Listed below are 11 films with (0001) faces together with their mean nearest-neighbour distance, band gap and ionisation energy, as obtained from calculations with PBEsol in GPAW.

| crystal | crystal structure | film | mean nearest-neighbour distance (Å) | band gap (eV) | ionisation energy (eV) |
|---|---|---|---|---|---|
| Sc2O3(0001) | P-3m1 | 5.5 Å | 2.1103 | 3.95 | 7.1 |
| Lu2S3(0001) | R-3c | 9.0 Å | 2.6036 | 2.33 | 7.0 |
| Al2S3(0001) | R-3c | 10.9 Å | 2.3484 | 1.30 | 7.0 |
| ZnSnO3(0001) | R-3 | 9.4 Å | 1.9740 | 2.13 | 7.0 |
| In2S3(0001) | R-3c | 11.7 Å | 2.5558 | 0.82 | 6.8 |
| Al2O3(0001) | R-3c | 8.7 Å | 1.8040 | 4.86 | 6.6 |
| Ge15P2N18(0001) | – | 8 Å, P at the surface | 1.8392 | 1.00 | 5.8 |
| Ga2Se3(0001) | P6_122 | 6.4 Å | 2.3959 | 1.74 | 5.7 |
| Si4Cl(0001) | – | 13 Å, H-capped, Cl at the surface | 2.2359 | 0.50 | 5.5 |
| Na3Bi(0001) | P6_3/mmc | 9.6 Å | 3.1420 | 0.16 | 2.9 |
| Na3P(0001) | P6_3/mmc | 17.5 Å | 2.8760 | 0.48 | 2.7 |

Among the entries, Al2O3(0001) has the largest band gap, at 4.86 eV, and Na3Bi(0001) has the smallest band gap, at 0.16 eV. The data suggest that ionisation energy and band gap are linked, in the sense that a larger band gap is mostly found together with a higher ionisation energy.

Against this tendency, Al2S3(0001) has a higher ionisation energy than Al2O3(0001) (7.0 eV and 6.6 eV) but a smaller band gap (1.30 eV and 4.86 eV). A comparison of group means shows that the 3 crystals that contain oxygen average 3.65 eV in band gap, and the others 1.04 eV. With an ionisation energy of 7.1 eV, Sc2O3(0001) is nearly matched by Al2S3(0001) (7.0 eV) in this respect, yet the band gap differs markedly, being 3.95 eV for Sc2O3(0001) and 1.30 eV for Al2S3(0001).